**Calculated mean nearest-neighbour distance, surface energy and band gap of films with (010) faces that contain oxygen**

Calculated values of mean nearest-neighbour distance, surface energy and band gap for 17 films with (010) faces that contain oxygen are collected in the table. The calculations used PBE in GPAW 26.7.0.

```
crystal,crystal structure,film,mean nearest-neighbour distance (Å),surface energy (J/m²),band gap (eV)
Ba2LaTaO6(010),C2/m,12.3 Å,2.174,0.99,2.34
Mg4CdO5(010),Immm,8.8 Å,2.143,0.69,2.11
HfSnO4(010),Cmmm,13.8 Å,2.038,1.09,1.72
Hf3WO8(010),Cmmm,3.5 Å,2.003,1.13,0.00
Zn2CdO3(010),Imm2,15.3 Å,2.001,0.82,0.61
TaWO4(010),Cmmm,14.2 Å,1.983,1.20,0.00
TiWO4(010),Cmmm,13.9 Å,1.959,0.69,0.00
MgZn2O3(010),Imm2,9.8 Å,1.944,0.91,1.73
YTaO4(010),C2/c,5.5 Å,1.923,1.27,4.06
ZrTiO4(010),P2_12_12,12.8 Å,1.919,1.04,2.74
NbAlO4(010),Cmmm,13.2 Å,1.916,0.30,1.68
MgTi2O5(010),Cmcm,9.8 Å,1.875,1.11,2.47
HfSiO4(010),Cmmm,16.4 Å,1.870,1.24,1.37
VGeO4(010),Cmmm,9.7 Å,1.868,0.39,0.00
TiO2(010),Pnma,9.4 Å,1.833,0.48,2.93
SiGeO4(010),Cmmm,9.3 Å,1.820,1.01,1.82
KCO2(010),Pbam,5.5 Å,1.611,1.35,0.00
```

The 3 crystals that contain tungsten have a mean band gap of 0.00 eV, the others one of 1.83 eV. In this table the band gap and the surface energy show no clear relation.